### Change in volume per atom and distance to the site's neighbours for point defects in crystals that contain arsenic: calculated values

The following table holds calculated values of the change in volume per atom and distance to the site's neighbours for 15 point defects in crystals that contain arsenic. The calculations were done with GFN1-xTB in tblite 0.8.0.

| crystal | crystal structure | defect | change in volume (%) | mean distance to neighbours (Å) |
|---|---|---|---|---|
| AlIn4As2P3 | R3m | 11.1% C | −2.45 | 2.203 |
| GaAlAs2 | R3m | Be-doped, cell of 32 atoms | −1.80 | 2.342 |
| AlAs | zinc blende | P-doped, cell of 32 atoms | −0.12 | 2.358 |
| GaAs | wurtzite | In-doped, cell of 36 atoms | 0.04 | 2.661 |
| AlGa2As3 | I-4m2 | Zn-doped, cell of 30 atoms | 0.16 | 2.554 |
| In4As3P | Pmm2 | S-doped, cell of 32 atoms | 0.28 | 2.603 |
| B6AsP5 | Cm | Si-doped, cell of 36 atoms | 0.76 | 1.985 |
| AlGa5As6 | Cm | 20% Sn | 1.20 | 2.714 |
| AlIn2AsP2 | P3m1 | Se-doped, cell of 24 atoms | 1.33 | 2.551 |
| Al2GaAsP2 | Imm2 | Si-doped, cell of 30 atoms | 1.44 | 2.337 |
| Al3Ga3As5P | P3m1 | Te-doped, cell of 48 atoms | 2.28 | 2.730 |
| Al2Ga3SbAs4 | R3m | Pb-doped, cell of 30 atoms | 2.29 | 2.801 |
| Ga5SbAs4 | R3m | Pb-doped, cell of 30 atoms | 2.37 | 2.801 |
| Al4AsP3 | R3m | Te-doped, cell of 32 atoms | 3.35 | 2.637 |
| Ga2In3As5 | I-4m2 | 20% Te | 7.11 | 2.880 |

Of all crystals listed, Ga2In3As5 with 20% Te has the largest change in volume per atom, at 7.11 %, and AlIn4As2P3 with 11.1% C the smallest, at −2.45 %. The change in volume per atom and the distance to the site's neighbours broadly rise together: the crystals with a larger change in volume per atom mostly have a larger distance to the site's neighbours. Against this tendency, Si-doped Al2GaAsP2 has a larger change in volume per atom than In-doped GaAs (1.44 % against 0.04 %) and still a smaller distance to the site's neighbours (2.337 Å against 2.661 Å).